## Crystals of space group P2_1 that contain oxygen: effective electron mass, band gap and formation energy

For 16 crystals of space group P2_1 that contain oxygen, the effective electron mass, band gap and formation energy were calculated with PBE using VASP 6.6.1. The results are collected in the following table. The mean atomic mass is not a product of the calculations. It is fixed by the chemical formula.

```
crystal    mean atomic mass (u)  electron mass (mₑ)  band gap (eV)  formation energy (eV/atom)
SiCO4                      17.3                 1.1          5.822                      −1.770
HfSiO4                     45.1                 0.7          4.689                      −3.046
HfGeO4                     52.5                 0.7          4.485                      −2.489
CsAsH2O4                   34.2                 0.6          3.803                      −1.375
ZrHfO4                     55.6                 1.5          3.712                      −3.514
HfSi2SnO8                  40.1                 1.0          3.329                      −2.563
YTaO4                      55.6                 1.6          3.148                      −3.205
ZrGeO4                     38.0                 0.5          2.963                      −2.430
CsSbH2O4                   40.1                 0.6          2.732                      −1.284
ZrTiO4                     33.8                 3.8          2.624                      −3.204
SnCO4                      32.5                 0.5          1.607                      −1.202
Hf2AsBrO2                  90.6                 0.9          1.165                      −2.127
Hf2AsClO2                  83.2                 0.9          1.124                      −2.245
SiPbO4                     49.9                 0.7          1.093                      −1.693
TaVO4                      49.3                 2.1          0.369                      −2.556
WTeO6                      50.9                 0.7          0.312                      −1.420
```

A higher formation energy generally goes together with a smaller effective electron mass in this table. SiCO4 and HfSiO4 run against this tendency. SiCO4 has the higher formation energy of the two (−1.770 eV/atom against −3.046 eV/atom), yet its effective electron mass is larger (1.1 mₑ against 0.7 mₑ). Likewise, WTeO6 does not follow the tendency when set beside ZrGeO4. Its formation energy is higher (−1.420 eV/atom against −2.430 eV/atom for ZrGeO4), and yet its effective electron mass (0.7 mₑ) is larger than that of ZrGeO4 (0.5 mₑ). For YTaO4 and ZrTiO4 the formation energy is −3.205 eV/atom and −3.204 eV/atom, nearly equal, whereas the effective electron mass is clearly different, 1.6 mₑ and 3.8 mₑ.